## Minimum direct gap and density calculated for crystals of 5 elements

The table gives the minimum direct gap and density calculated for 11 crystals of 5 elements. The calculations were performed with VASP at the PBEsol level.

```
crystal         structure  minimum direct gap (eV)  density (g/cm³)
Na6Te2ClO8F         Fm-3m                      2.8              3.1
Mg3Sc2Al3InO12         Cm                      3.7              4.0
CsRbTl2BrCl5         Imm2                      1.3              4.2
Na2ZrAlBO6            R3m                      3.1              3.2
CaMg2ZnCd2O6           Cm                      1.3              4.7
AlInHgTe2S2            C2                      0.7              5.5
BaZrHfPbO6           Pmm2                      3.7              8.2
BaSrWMoO8             I-4                      4.0              5.7
Zr2HfSi2GeN8           Cm                      0.9              6.1
SrSiGePbO6           Pmmm                      1.1              7.7
CsRbAl2BrCl5         Imm2                      2.1              3.1
```

Averaged over the 3 crystals that contain chlorine, the density is 3.5 g/cm³. For the rest of the table, the average is 5.6 g/cm³. No consistent trend linking the density to the minimum direct gap can be identified from the values listed.